Here we look at 14 crystals of space group Imm2. For each of them the table gives the density, volume per atom and effective electron mass, calculated with WC in SIESTA.

```
crystal     density (g/cm³)  volume per atom (Å³)  electron mass (mₑ)
Al5Sb4P               3.943                 27.50                0.40
Al3Ga2As4P            4.022                 22.75                0.11
Al3In2As4P            4.304                 24.74                0.08
MgZn2Se3              4.470                 24.27                0.13
Ga5As3P2              4.777                 22.08                0.05
Zn5TeSeS3             4.918                 21.26                0.13
ZrTi2SnO8             5.201                 11.54                0.67
LaScAl2O6             5.391                 10.28                1.58
Cd3Te2Se              5.755                 32.29                0.05
SiGe2SnO8             5.847                  9.94                0.23
LaYAl2O6              5.938                 10.56                0.77
HfTi2SnO8             6.299                 11.44                0.67
LaLuAl2O6             7.348                 10.48                0.85
BaSrPb2O6             7.772                 15.71                0.44
```

Crystals with a larger effective electron mass tend to have a smaller volume per atom. We should not read too much into this tendency. For Al5Sb4P the effective electron mass is 0.40 mₑ and for Ga5As3P2 it is 0.05 mₑ, so Al5Sb4P has the larger effective electron mass. Its volume per atom, however, is larger, at 27.50 Å³ against 22.08 Å³. Among the crystals, 3 contain lanthanum. Their mean effective electron mass is 1.07 mₑ, against 0.27 mₑ for the other crystals. Whether all of these crystals can be made is a question that calculations of this kind leave open, and some of them exist only on paper.